Minimum direct gaps of crystals of space group P4mm

Calculations with PBE+U in SIESTA provide the minimum direct gaps of the 15 crystals of space group P4mm compiled below. The calculations used structures previously relaxed with PBE. The mean atomic mass follows from the formula alone and was not calculated.

```
crystal     minimum direct gap (eV)  mean atomic mass (u)
Sr2ZrTiO6                      2.66                    41
SrCaTi2O6                      2.92                    32
SrTi2SnO6                      2.75                    40
PbTiO3                         2.81                    61
BaSrTi2O6                      2.79                    42
ZrTi2Pb3O9                     2.88                    64
ZrTiPb2O6                      2.88                    65
Ba2HfTiO6                      2.74                    60
Mg2HfTiO6                      3.34                    37
Ba2TiSnO6                      2.64                    54
HfTiPb2O6                      2.82                    74
SrTi2PbO6                      2.89                    49
Sr2HfTiO6                      2.93                    50
Ti2SnPb3O9                     2.28                    65
HfTi2Pb3O9                     2.85                    69
```

No clear relation between minimum direct gap and mean atomic mass is apparent in this table. For the 3 crystals that contain tin, the minimum direct gap averages 2.56 eV. The other crystals average 2.88 eV.

It should be kept in mind that such calculations do not show whether every crystal listed can be made. Some have so far been described only on paper.